# Calculated band gaps of crystals of four elements

The table gives the band gaps calculated for 7 crystals of four elements. The calculations were performed with VASP at the SCAN level. The structures used here were obtained from a preceding relaxation with PBE. The mean atomic mass in the table is not a result of the calculations but follows directly from the chemical formula.

| crystal | band gap (eV) | mean atomic mass (u) |
|---|---|---|
| Rb2HfCdS4 (P-6m2) | 0.000 | 74 |
| Cs4NbInBr12 (R-3m) | 0.754 | 94 |
| Al2In4AsP5 (Pm) | 1.159 | 62 |
| Ba2ZrSnO6 (P4/mmm) | 2.526 | 58 |
| Sr2ZrSnO6 (P4/mmm) | 3.004 | 48 |
| Ca2ZrSnO6 (P4/mmm) | 3.211 | 39 |
| Ca2ZrHfO6 (P4/mmm) | 3.987 | 45 |

The band gap ranges from 0.000 eV for Rb2HfCdS4 to 3.987 eV for Ca2ZrHfO6. A tendency for the mean atomic mass to be lower in crystals whose band gap is larger can be seen in the table.

An exception is found for Cs4NbInBr12 and Rb2HfCdS4. The band gap of Cs4NbInBr12 is larger (0.754 eV against 0.000 eV), yet its mean atomic mass is higher (94 u against 74 u). For the 4 crystals that contain zirconium, the band gap averages 3.182 eV, against 0.638 eV for all other entries.